Fermi velocity, volume per atom, formation energy and lattice parameter c of crystals of the NiAs type

The table below lists the Fermi velocity, volume per atom, formation energy and lattice parameter c of 7 crystals of the NiAs type, which we calculate with PBEsol in VASP 6.6.1.

| crystal | mean Fermi velocity (×10⁵ m/s) | volume per atom (Å³) | formation energy (eV/atom) | c (Å) |
|---|---|---|---|---|
| LuTe | 4.05 | 26.453 | -1.190 | 7.6379 |
| ZrAs | 4.19 | 20.322 | -1.138 | 6.6333 |
| NbSe | 4.98 | 17.266 | -0.673 | 6.9916 |
| CoSn | 3.22 | 16.440 | -0.067 | 5.1661 |
| BeTe | 5.69 | 18.754 | 0.077 | 5.9822 |
| GaBi | 9.89 | 25.685 | 0.113 | 7.4966 |
| CuAu | 6.39 | 16.717 | 0.257 | 5.4882 |

As a rule, where the formation energy is higher, the Fermi velocity is higher too. Compare CoSn with ZrAs: CoSn has the higher formation energy, -0.067 eV/atom against -1.138 eV/atom, while its Fermi velocity of 3.22 ×10⁵ m/s is lower than the 4.19 ×10⁵ m/s of ZrAs. The table places GaBi at one end of the Fermi velocity range, with 9.89 ×10⁵ m/s, and CoSn at the other, with 3.22 ×10⁵ m/s.